### Table of surface energy and mean nearest-neighbour distance for films with (110) faces

This table records the surface energy and mean nearest-neighbour distance calculated for 10 films with (110) faces. UPET was used with PET-OMAD-S throughout.

| crystal | crystal structure | film | surface energy (J/m²) | mean nearest-neighbour distance (Å) |
|---|---|---|---|---|
| TiNbRu2(110) | Heusler | 8.7 Å | 2.206 | 2.60 |
| WSiGe(110) | I4mm | 9.2 Å | 1.947 | 2.56 |
| CoSi2(110) | fluorite | 3.8 Å | 1.883 | 2.26 |
| ZrHfC2(110) | P4/mmm | 11.6 Å | 1.850 | 2.27 |
| Zr2HfN3(110) | I4/mmm | 4.5 Å | 1.465 | 2.19 |
| In2Pt(110) | antifluorite | 4.5 Å | 0.933 | 2.71 |
| Ca(110) | fcc | 9.6 Å | 0.501 | 3.79 |
| Pb7SeS6(110) | C2/m | 8.3 Å | 0.421 | 2.71 |
| GaBi(110) | zinc blende | 9.0 Å | 0.354 | 2.73 |
| CdTe(110) | zinc blende | 9.3 Å | 0.253 | 2.77 |

Crystals with a larger mean nearest-neighbour distance mostly had a lower surface energy. TiNbRu2(110) and Zr2HfN3(110) went against this. With a mean nearest-neighbour distance of 2.60 Å, TiNbRu2(110) exceeded Zr2HfN3(110), at 2.19 Å, yet the surface energy of TiNbRu2(110) was 2.206 J/m² and thus higher than the 1.465 J/m² of Zr2HfN3(110). The largest mean nearest-neighbour distance in the table, 3.79 Å, was found for Ca(110). The smallest, 2.19 Å, was found for Zr2HfN3(110).